Calculated values of maximum atomic spin moment and maximum zone-centre phonon frequency without LO shift are reported here for 6 crystals that contain calcium. All calculations used PBEsol as implemented in the unnamed plane-wave code.

| crystal | structure | max. spin moment of an atom (μB) | max. phonon at Γ, no LO shift (cm⁻¹) |
|---|---|---|---|
| CaCr2O4 | I4_1/amd | 2.3 | 665 |
| Ca2FePbO6 | I4/m | 2.1 | 614 |
| CaCo2O6 | P-31m | 1.1 | 671 |
| CaIr2O6 | P-31m | 0.5 | 635 |
| BaCaGaRuO6 | F-43m | 1.6 | 790 |
| Ca2VO4 | I4/mmm | 0.6 | 669 |

Maximum zone-centre phonon frequency without LO shift and maximum atomic spin moment show no consistent connection in these data. BaCaGaRuO6 has the highest maximum zone-centre phonon frequency without LO shift, at 790 cm⁻¹. Ca2FePbO6 has the lowest, at 614 cm⁻¹.